Here are 10 crystals of two elements with their band gaps, calculated with LDA using SIESTA. For the geometries, I used structures relaxed with HSE06. As for the mean atomic mass, that is taken from the formula rather than calculated.

```
crystal            band gap (eV)  mean atomic mass (u)
Mg3N2 (R-3c)                 1.4                  20.2
ScN (zinc blende)            2.3                  29.5
Ga2O3 (Pbcn)                 2.5                  37.5
SrO2 (Cmcm)                  2.5                  39.9
ZrO2 (P2_1/c)                3.5                  41.1
MoO2 (fluorite)              0.0                  42.6
HfO2 (Pca2_1)                4.2                  70.2
HfO2 (P4_2/nmc)              4.5                  70.2
SiSn (P-3m1)                 0.2                  73.4
CdSe (P6_222)                0.0                  95.7
```

Between the mean atomic mass and the band gap there is no clear connection in these results. The 6 crystals that contain oxygen have a mean band gap of 2.9 eV, and the others one of 1.0 eV.